## Crystals that contain sulfur, calculated width of the top valence band and shortest interatomic distance

Unnamed-code calculations with PBEsol provided the width of the top valence band and shortest interatomic distance of the 10 crystals that contain sulfur in the table. The mean atomic mass given in the table derives from the formula alone.

```
crystal,structure,top valence band width (eV),mean atomic mass (u),shortest distance (Å)
BeS,zinc blende,3.44,20.54,2.10
BeS,wurtzite,3.04,20.54,2.09
HfS2,CdI2 type,2.39,80.87,2.52
GaS,P6_3/mmc,2.16,50.89,2.31
SnS2,CdI2 type,2.13,60.94,2.56
PtS,P4_2/mmc,1.62,113.57,2.31
BaAg2GeS4,I-42m,1.42,69.24,2.22
FeS2,Pnnm,1.06,39.99,2.19
AgGaS2,chalcopyrite,0.91,60.43,2.29
NaRhS2O8,C2/m,0.48,26.50,1.45
```

Of the crystals listed, BeS (zinc blende) has the largest width of the top valence band (3.44 eV) and NaRhS2O8 the smallest (0.48 eV). In this table the width of the top valence band and the mean atomic mass show no clear relation.